**Films that contain indium: minimum direct gap, ionisation energy and electron affinity**

The table lists the minimum direct gap, ionisation energy and electron affinity of 6 films that contain indium, calculated with PBE in CP2K. Geometries were relaxed with PBEsol before the runs reported here.

\begin{tabular}{lrrrrr}
\hline
crystal & crystal structure & film & minimum direct gap (eV) & ionisation energy (eV) & electron affinity (eV) \\
\hline
AlIn2N3(010) & Imm2 & 20.3 Å & 0.694 & 5.1 & 4.5 \\
Al2Ga2InAs5(11-20) & R3m & 8.1 Å & 1.383 & 5.1 & 4.0 \\
GaInTe5(100) & I-4 & 11.9 Å & 0.976 & 4.8 & 3.8 \\
ScInO3(001) & C2/m & 6.6 Å & 2.957 & 6.5 & 3.8 \\
YSc2In2N5(010) & Immm & 9.3 Å & 0.941 & 4.0 & 3.0 \\
Sc4AlInN6(010) & C2/m & 14.1 Å & 0.550 & 3.4 & 2.9 \\
\hline
\end{tabular}

Of all entries, ScInO3(001) has the largest minimum direct gap, at 2.957 eV, and Sc4AlInN6(010) the smallest, at 0.550 eV. On the whole, entries whose minimum direct gap is larger also show a higher ionisation energy. Compare GaInTe5(100) and AlIn2N3(010): GaInTe5(100) has the larger minimum direct gap, 0.976 eV against 0.694 eV, yet its ionisation energy of 4.8 eV is lower than the 5.1 eV found for AlIn2N3(010). The 3 crystals that contain nitrogen have a mean minimum direct gap of 0.728 eV, the others 1.772 eV.